Calculated Fermi velocity and density of states near the Fermi level of crystals of two elements

Here we look at 6 crystals of two elements. Their Fermi velocity and density of states near the Fermi level were calculated in Quantum ESPRESSO 7.5 with vdW-DF-cx, and the table below shows the results. The crystal structures used here had been relaxed beforehand with PBEsol. The mean atomic mass in the table is not a result of the calculations, since it follows directly from the chemical formula.

```
crystal  structure  mean Fermi velocity (×10⁵ m/s)  DOS within 0.2 eV of the Fermi level (states/eV per atom)  mean atomic mass (u)
Ta2W          Fmmm                            5.71                                                       0.91                 181.9
InP      rock salt                            7.39                                                       0.53                  72.9
NbAs2       I4/mmm                            8.13                                                       0.47                  80.9
NbP2        I4/mmm                            8.34                                                       0.40                  51.6
NbB2        P6/mmm                            8.31                                                       0.33                  38.2
NbSi2       I4/mmm                            6.64                                                       0.32                  49.7
```

The density of states near the Fermi level is highest for Ta2W, at 0.91 states/eV per atom, and lowest for NbSi2, at 0.32 states/eV per atom. There is a general tendency in the table for the density of states near the Fermi level to increase as the mean atomic mass increases. Not every pair follows the trend. Compare NbAs2 and InP: the mean atomic mass is 80.9 u for NbAs2 and 72.9 u for InP, while the density of states near the Fermi level is 0.47 states/eV per atom and 0.53 states/eV per atom, so here the density of states near the Fermi level is lower for the crystal whose mean atomic mass is higher.